Computed maximum lasting d-shell moment and Sommerfeld coefficient for crystals that contain cobalt

For 15 crystals that contain cobalt, the maximum lasting d-shell moment and Sommerfeld coefficient were calculated with PBEsol+DMFT using w2dynamics, and the results are given in the table. The geometries used here had been obtained beforehand by relaxation with r2SCAN. The DMFT results are for the paramagnetic state at 600 K.

<table>
<tr><th>crystal</th><th>max. lasting moment of a d shell (μB)</th><th>Sommerfeld coefficient γ (mJ/(K²·mol of atoms))</th></tr>
<tr><td>CoPtSiGe (Pmn2_1)</td><td>0.1</td><td>0.56</td></tr>
<tr><td>Al5Co2NiIr2 (P2/m)</td><td>0.2</td><td>1.14</td></tr>
<tr><td>Al7CoNi4Pt2 (Pm)</td><td>0.3</td><td>1.41</td></tr>
<tr><td>CoW (P4/mmm)</td><td>0.2</td><td>1.57</td></tr>
<tr><td>CoSn (P6/mmm)</td><td>0.2</td><td>1.74</td></tr>
<tr><td>In2Co (P4/mmm)</td><td>0.2</td><td>2.22</td></tr>
<tr><td>TiCoN2 (P3m1)</td><td>0.7</td><td>2.36</td></tr>
<tr><td>CoCuAgSn (Pmmm)</td><td>0.5</td><td>2.53</td></tr>
<tr><td>TiCoGe (P-62m)</td><td>0.3</td><td>2.84</td></tr>
<tr><td>Co2C (Pnnm)</td><td>0.2</td><td>3.21</td></tr>
<tr><td>TaAlCo2 (Heusler)</td><td>0.5</td><td>5.04</td></tr>
<tr><td>Co5W (Amm2)</td><td>0.6</td><td>8.32</td></tr>
<tr><td>CoNi3Cu4 (R3m)</td><td>1.0</td><td>8.89</td></tr>
<tr><td>Co3C (R-3c)</td><td>0.5</td><td>11.30</td></tr>
<tr><td>Co7Pt (Fm-3m)</td><td>1.1</td><td>18.16</td></tr>
</table>

The largest Sommerfeld coefficient in the table is found for Co7Pt (18.16 mJ/(K²·mol of atoms)), and the smallest Sommerfeld coefficient for CoPtSiGe (0.56 mJ/(K²·mol of atoms)). Crystals with a larger maximum lasting d-shell moment tend to have a larger Sommerfeld coefficient as well. Counter to the trend, Al7CoNi4Pt2 shows a Sommerfeld coefficient of 1.41 mJ/(K²·mol of atoms), which is smaller than the 3.21 mJ/(K²·mol of atoms) found for Co2C, even though Al7CoNi4Pt2 has the larger maximum lasting d-shell moment (0.3 μB against 0.2 μB).